We calculated the ionisation energy and band gap of 7 films that contain oxygen with LDA, using Quantum ESPRESSO. The values are collected below. Structures come from an earlier relaxation with PBEsol.

| crystal | crystal structure | film | ionisation energy (eV) | band gap (eV) |
|---|---|---|---|---|
| SiO2(0001) | P3_121 | 7.3 Å | 8.8 | 3.546 |
| ZrO2(100) | P4_2/nmc | 9.0 Å | 5.5 | 2.993 |
| Al2O3(11-20) | R-3c | 4.8 Å | 7.0 | 2.932 |
| TiO2(101) | I4_1/amd | 14.0 Å | 7.8 | 2.307 |
| Na2O(111) | antifluorite | 9.6 Å | 3.4 | 1.651 |
| K2HgO2(100) | I4/mmm | 7.8 Å | 3.2 | 1.428 |
| MgZnO2(110) | P4/mmm | 10.6 Å | 4.9 | 1.304 |

The ionisation energy mostly follows the band gap. A crystal whose band gap is larger usually also has a higher ionisation energy. ZrO2(100) and TiO2(101) break the pattern. ZrO2(100) has the larger band gap, 2.993 eV to 2.307 eV, but its ionisation energy is lower, 5.5 eV to 7.8 eV. The band gap is largest for SiO2(0001) and smallest for MgZnO2(110), with values of 3.546 eV and 1.304 eV.